Table of net spin moment per atom and mean nearest-neighbour distance for crystals of space group I4/m

Below are the net spin moment per atom and mean nearest-neighbour distance of 6 crystals of space group I4/m. They were calculated with LDA. The program was SIESTA. The column for mean atomic mass needs no calculation. It is taken from the chemical formula.

| crystal | net moment per atom (μB) | mean atomic mass (u) | mean nearest-neighbour distance (Å) |
|---|---|---|---|
| Sr2RuSnO6 | 0.199 | 49.10 | 2.0914 |
| Sr2ZrRuO6 | 0.192 | 46.35 | 2.0909 |
| Ag4Ru | 0.000 | 106.51 | 2.7786 |
| Sr2HfRuO6 | 0.200 | 55.08 | 2.0900 |
| CoAg4 | 0.000 | 98.08 | 2.7346 |
| Ca2VSbO6 | 0.160 | 34.89 | 2.0373 |

As a rule, a higher mean atomic mass goes with a larger mean nearest-neighbour distance in this table. Sr2HfRuO6 and Sr2RuSnO6 go against this tendency. The mean atomic mass of Sr2HfRuO6 is higher, at 55.08 u against 49.10 u. Yet its mean nearest-neighbour distance is smaller, at 2.0900 Å against 2.0914 Å. Among these crystals, the mean nearest-neighbour distance is largest for Ag4Ru (2.7786 Å). It is smallest for Ca2VSbO6 (2.0373 Å).